This entry collects 16 crystals of space group P-6m2. For each one, the Young's modulus and elastic constant C33 were calculated with MACE-MPA-0, and the runs were done in MACE.

| crystal | Young's modulus (GPa) | C33 (GPa) |
|---|---|---|
| Mg3BiAs2P | 28.01 | 108 |
| Al2Ga2Pd7 | 47.79 | 198 |
| Sc2Se2S | 52.17 | 157 |
| Nb4As2O | 70.61 | 172 |
| ZnIn2SiO6 | 83.42 | 61 |
| GaInAg2O4 | 100.03 | 334 |
| AlNi3Bi | 103.71 | 241 |
| LaNi4Au | 126.49 | 227 |
| Cu6PtIr | 135.07 | 274 |
| CoCu6Pt | 137.87 | 266 |
| ScTaGeO | 142.99 | 203 |
| Co5Pd3 | 181.21 | 307 |
| AlGaMo4C2 | 229.13 | 292 |
| MnFe7 | 244.94 | 408 |
| Mo2AsP | 320.34 | 440 |
| W4MoN5 | 551.65 | 953 |

By and large, the elastic constant C33 and the Young's modulus rise together here: where the elastic constant C33 is higher, the Young's modulus is usually higher too. Compare GaInAg2O4 with ScTaGeO. The elastic constant C33 is 334 GPa for GaInAg2O4 and 203 GPa for ScTaGeO, so GaInAg2O4 has the higher elastic constant C33. Even so, its Young's modulus is lower: 100.03 GPa against 142.99 GPa.

The same kind of exception appears for Al2Ga2Pd7 and ZnIn2SiO6. The elastic constant C33 of Al2Ga2Pd7 is higher (198 GPa against 61 GPa for ZnIn2SiO6), and still its Young's modulus is lower, with 47.79 GPa compared with 83.42 GPa. Of all entries, W4MoN5 has the highest elastic constant C33 (953 GPa) and ZnIn2SiO6 has the lowest elastic constant C33 (61 GPa).